This entry lists 8 crystals that contain iron together with their degree of spin polarisation near the Fermi level, density and volume per atom, which I obtained from PBE calculations in GPAW.

<table>
<tr><th>crystal</th><th>degree of spin polarisation (%)</th><th>density (g/cm³)</th><th>volume per atom (Å³)</th></tr>
<tr><td>FePt5 (P-3m1)</td><td>3</td><td>18.829</td><td>15.158</td></tr>
<tr><td>MnFe2Pt3 (P2/m)</td><td>20</td><td>14.515</td><td>14.336</td></tr>
<tr><td>Fe4Ni2Cu (R-3m)</td><td>67</td><td>8.133</td><td>11.793</td></tr>
<tr><td>MnFe6 (C2/m)</td><td>48</td><td>8.101</td><td>11.420</td></tr>
<tr><td>LaFe3Si2 (P6/mmm)</td><td>62</td><td>6.643</td><td>15.106</td></tr>
<tr><td>CrFeCN (P3m1)</td><td>18</td><td>5.757</td><td>9.653</td></tr>
<tr><td>MgFeO2 (R-3m)</td><td>100</td><td>4.758</td><td>9.785</td></tr>
<tr><td>RbScFeN2 (P-4m2)</td><td>50</td><td>3.670</td><td>19.390</td></tr>
</table>

- RbScFeN2 has the largest volume per atom in the table, 19.390 Å³, and CrFeCN the smallest, 9.653 Å³.
- As far as I can tell, the volume per atom and the density vary independently in this table.
- I compute density as mean atomic mass over volume per atom, taking u and Å³ and multiplying by 1.6605 to get g/cm³.
- I note that FePt5 and LaFe3Si2 share nearly the same volume per atom (15.158 Å³, 15.106 Å³) but differ clearly in density (18.829 g/cm³, 6.643 g/cm³).